**Change in volume per atom, distance to the site's neighbours and substitution energy of hafnium-doped crystals**

Calculated values of change in volume per atom, distance to the site's neighbours and substitution energy for 15 hafnium-doped crystals are collected in the table. The calculations used PET-OMat-S in UPET.

```
crystal,crystal structure,defect,change in volume (%),mean distance to neighbours (Å),substitution energy (eV)
IrO2,rutile,"Hf-doped, cell of 24 atoms",2.2,2.058,-7.38
CaGaN,P4/nmm,"Hf-doped, cell of 24 atoms",-3.9,2.248,-1.78
Ti5NbN6,P-3m1,"Hf-doped, cell of 48 atoms",0.3,2.210,-1.65
SrTiO3,I4/mcm,"Hf-doped, cell of 40 atoms",2.7,2.063,-1.14
TiTa3C4,Pmmm,"Hf-doped, cell of 32 atoms",0.6,2.264,-0.78
TaNb3N4,P-6m2,"Hf-doped, cell of 32 atoms",0.5,2.258,-0.64
ZrNbC2,P4/mmm,"Hf-doped, cell of 32 atoms",-0.2,2.284,-0.20
ZrWC,P3m1,"Hf-doped, cell of 27 atoms",-0.3,2.257,-0.17
Zr5TiN6,Pmmm,"Hf-doped, cell of 24 atoms",-0.3,2.234,-0.10
Zr2BC,R-3m,"Hf-doped, cell of 28 atoms",-0.3,2.386,-0.08
Zr2TiN3,P2/m,"Hf-doped, cell of 24 atoms",-0.2,2.260,-0.02
ZrCo2Si2,I4/mmm,"Hf-doped, cell of 25 atoms",-0.3,2.972,0.24
TiNb2Mo3,P4/mmm,"Hf-doped, cell of 24 atoms",0.6,2.823,0.28
AlGaIn3Sb5,R3m,"Hf-doped, cell of 40 atoms",0.1,2.810,0.76
Cs3La3Si2I4,Cc,"Hf-doped, cell of 24 atoms",-3.5,2.602,2.26
```

With 2.26 eV, Hf-doped Cs3La3Si2I4 has the highest substitution energy in the table, while Hf-doped IrO2 has the lowest, -7.38 eV. Crystals with a larger distance to the site's neighbours mostly have a higher substitution energy as well, though not without exceptions. Against the trend, the substitution energy of Hf-doped TiTa3C4 (-0.78 eV) is lower than that of Hf-doped Zr5TiN6 (-0.10 eV), even though the distance to the site's neighbours of Hf-doped TiTa3C4 is larger, 2.264 Å against 2.234 Å. The distance to the site's neighbours hardly separates Hf-doped IrO2 (2.058 Å) from Hf-doped SrTiO3 (2.063 Å). Their substitution energy, however, does: -7.38 eV for Hf-doped IrO2 and -1.14 eV for Hf-doped SrTiO3.